**Films that contain silicon: minimum direct gap and surface energy**

For 13 films that contain silicon, the minimum direct gap and surface energy were calculated at the PBE level in the unnamed plane-wave code. The results are tabulated below.

```
crystal            crystal structure    film  minimum direct gap (eV)  surface energy (J/m²)
Cd2SiO4(010)                    Pbam   9.7 Å                     0.63                    1.1
HfSiO4(110)                 I4_1/amd  11.7 Å                     4.50                    1.2
SiO2(10-10)                   P3_121  15.9 Å                     2.48                    2.4
SnSiO4(010)                     Cmmm  13.0 Å                     1.46                    1.0
SiGe2Sn3C6(010)                   Cm  15.3 Å                     0.66                    1.8
TiSiC2(11-20)                   P3m1   6.4 Å                     0.86                    1.9
Mg4SiGe(101)                  P4/mmm   7.2 Å                     0.68                    0.6
LiSiNO(100)                   Pca2_1   7.9 Å                     3.53                    1.5
TiSiO4(100)                     Cmmm   6.3 Å                     3.36                    0.3
SiGeO4(001)                     P2_1   7.1 Å                     2.90                    1.4
Si3GeSn2C4(11-20)               P3m1   3.4 Å                     0.90                    0.8
SiGeN2O(010)                      Cm   4.5 Å                     0.75                    1.9
Si3Ge3Sn2C2(010)                  Cm   3.8 Å                     1.11                    0.6
```

The surface energy ranged from 0.3 J/m² for TiSiO4(100) to 2.4 J/m² for SiO2(10-10). No clear relation between the minimum direct gap and the surface energy was found in this table.